# Crystals of space group P6_3/mmc, calculated c-axis lattice thermal conductivity at 300 K and lattice parameter a

The table below lists the c-axis lattice thermal conductivity at 300 K and lattice parameter a of 13 crystals of space group P6_3/mmc, calculated with PET-OMat-S in UPET.

| crystal | c-axis lattice thermal conductivity at 300 K (W/(m K)) | a (Å) |
|---|---|---|
| NaS | 0.94 | 4.52 |
| KZnAs | 1.32 | 4.27 |
| InTlS2 | 0.77 | 3.91 |
| YCuO2 | 22.77 | 3.54 |
| LiNbS2 | 2.58 | 3.38 |
| GaInO3 | 14.22 | 3.37 |
| InCuO2 | 24.67 | 3.36 |
| CuScO2 | 26.41 | 3.25 |
| GaCuO2 | 21.84 | 3.02 |
| AlAuO2 | 31.29 | 2.93 |
| AlAgO2 | 31.33 | 2.91 |
| MgMoN2 | 25.13 | 2.91 |
| AlCuO2 | 47.92 | 2.87 |

Crystals with a larger lattice parameter a mostly had a lower c-axis lattice thermal conductivity at 300 K, though not in every case. An exception to this was found in YCuO2 compared with GaInO3: 3.54 Å against 3.37 Å for the lattice parameter a, which is larger for YCuO2, but 22.77 W/(m K) against 14.22 W/(m K) for the c-axis lattice thermal conductivity at 300 K, which is higher for YCuO2. We saw the same kind of deviation for InCuO2 and GaCuO2. Here InCuO2 showed the larger lattice parameter a (3.36 Å, compared with 3.02 Å for GaCuO2), but the c-axis lattice thermal conductivity at 300 K computed for InCuO2, 24.67 W/(m K), was higher than the 21.84 W/(m K) computed for GaCuO2. MgMoN2 and AlCuO2 had nearly the same lattice parameter a (2.91 Å and 2.87 Å) but clearly different c-axis lattice thermal conductivities at 300 K (25.13 W/(m K) and 47.92 W/(m K)).